### Results for the effective electron mass, band gap, formation energy and volume per atom of crystals that contain sodium

For 14 crystals that contain sodium, the effective electron mass, band gap, formation energy and volume per atom were computed at the PBEsol level with VASP. The values are given in the table.

```
crystal     structure  electron mass (mₑ)  band gap (eV)  formation energy (eV/atom)  volume per atom (Å³)
NaAlTe2        I4/mcm               0.278           1.23                       -0.65                27.933
Na4TeO5           P-1               0.427           2.10                       -1.61                12.349
K4NaCuSb2        R-3m               0.165           0.46                       -0.30                33.957
NaLi2F3          P2/m               0.720           7.50                       -2.83                 9.625
Na2CuBr3        P-3m1               0.268           1.38                       -1.15                22.982
NaLiB2F8         Amm2               0.671           8.10                       -2.95                11.348
NaPb2BiO6        P4mm               0.288           0.31                       -1.05                15.871
Na7LiO4         P-43m               0.341           2.15                       -1.28                13.396
NaBC         P6_3/mmc               0.404           0.81                       -0.03                 9.459
NaLi7F8         Fm-3m               0.814           8.39                       -2.91                 8.627
Na3LiZn2S4       Imm2               0.225           1.49                       -0.94                19.423
K7NaO4          P-43m               0.387           1.75                       -1.08                20.486
NaLaHf2O6        Imm2               1.031           4.12                       -3.38                13.040
Na7LiO8          C2/m               0.808           1.87                       -1.11                11.889
```

In general, a larger volume per atom went together with a smaller effective electron mass, although not in every case. Against this tendency, the volume per atom of NaLaHf2O6 (13.040 Å³) exceeded that of NaBC (9.459 Å³), while the effective electron mass of NaLaHf2O6, at 1.031 mₑ, was larger than that of NaBC, at 0.404 mₑ.

Averaged over the 3 crystals that contain fluorine, the effective electron mass was 0.735 mₑ. The remaining crystals averaged 0.420 mₑ. The largest effective electron mass in the table was found for NaLaHf2O6, at 1.031 mₑ, and the smallest for K4NaCuSb2, at 0.165 mₑ.